Below you find the mean nearest-neighbour distance and lattice parameter c of 14 crystals with the wurtzite structure. None of these values were measured. They were calculated with CHGNet 0.3.0 in the chgnet package.

| crystal | mean nearest-neighbour distance (Å) | c (Å) |
|---|---|---|
| CuH | 1.7333 | 4.68 |
| BP | 1.9642 | 5.23 |
| BAs | 2.0902 | 5.60 |
| CdO | 2.2310 | 5.88 |
| GeTe | 2.8667 | 6.15 |
| LiCl | 2.4102 | 6.36 |
| GaP | 2.3807 | 6.37 |
| AlP | 2.3853 | 6.37 |
| InP | 2.5788 | 6.90 |
| CdS | 2.5714 | 6.92 |
| CdSe | 2.6869 | 7.22 |
| ZnTe | 2.6800 | 7.26 |
| LiI | 2.7976 | 7.52 |
| CdTe | 2.8739 | 7.69 |

The lattice parameter c is largest for CdTe. Its value is 7.69 Å. The lattice parameter c is smallest for CuH. Its value is 4.68 Å. There is a tendency in the table. Crystals with a larger lattice parameter c generally show a larger mean nearest-neighbour distance. It holds for most crystals, but not necessarily for all. Here is one exception. The lattice parameter c of CdS is 6.92 Å, and that of GeTe is 6.15 Å. So CdS has the larger lattice parameter c. But the mean nearest-neighbour distance of CdS is smaller: 2.5714 Å, compared with 2.8667 Å for GeTe.